# The volume per atom and minimum direct gap of crystals of space group P4mm

The following table gives the calculated volume per atom and minimum direct gap of 7 crystals of space group P4mm. The calculations were carried out with PBE+U in SIESTA. The column of mean atomic masses is derived from the formulae and does not depend on the calculations.

```
crystal    volume per atom (Å³)  minimum direct gap (eV)  mean atomic mass (u)
HfTiPb2O6                 13.87                      2.7                 73.68
TiSnPb2O6                 14.01                      1.9                 67.70
ZrTiPb2O6                 14.17                      2.8                 64.95
PbTiO3                    12.95                      2.3                 60.61
BaTiO3                    13.31                      2.3                 46.64
SrTi2SnO6                 12.58                      2.2                 39.81
WSO6                      12.87                      1.4                 38.99
```

A tendency is seen for the volume per atom to increase with the mean atomic mass: crystals with a higher mean atomic mass mostly show a larger volume per atom. Comparison of HfTiPb2O6 with ZrTiPb2O6 shows a departure from this pattern. The mean atomic mass of HfTiPb2O6 is higher (73.68 u compared with 64.95 u), whereas its volume per atom is smaller (13.87 Å³ compared with 14.17 Å³). At one end of the range lies ZrTiPb2O6, with a volume per atom of 14.17 Å³, and at the other end lies SrTi2SnO6, with a volume per atom of 12.58 Å³. Averaged over the 4 crystals that contain lead, the volume per atom amounts to 13.75 Å³. For the rest of the table the corresponding mean is 12.92 Å³.